**A table of crystals of the CsCl type with density and volume per atom**

The density and volume per atom below are computed values. We got them with PBE+D4 in the unnamed plane-wave code, for 10 crystals of the CsCl type. The mean atomic mass is just the formula, worked out. No calculation needed.

| crystal | mean atomic mass (u) | density (g/cm³) | volume per atom (Å³) |
|---|---|---|---|
| CsI | 130 | 4.52 | 47.72 |
| TlBr | 142 | 6.70 | 35.22 |
| PbTe | 167 | 8.60 | 32.34 |
| TlCl | 120 | 6.46 | 30.83 |
| TaTe | 154 | 13.14 | 19.49 |
| InPd | 111 | 10.53 | 17.44 |
| AlRu | 64 | 8.05 | 13.21 |
| TiCo | 53 | 6.83 | 12.99 |
| AlNi | 43 | 6.08 | 11.70 |
| AgO | 62 | 8.80 | 11.69 |

Now compare the volume per atom with the mean atomic mass. A larger volume per atom mostly comes with a higher mean atomic mass. The trend isn't perfect. Compare CsI with PbTe. Volume per atom: 47.72 Å³ and 32.34 Å³. Mean atomic mass: 130 u and 167 u. So CsI has the larger volume per atom, but its mean atomic mass is lower. Which crystal has the largest volume per atom? That's CsI, at 47.72 Å³. The smallest belongs to AgO, at 11.69 Å³.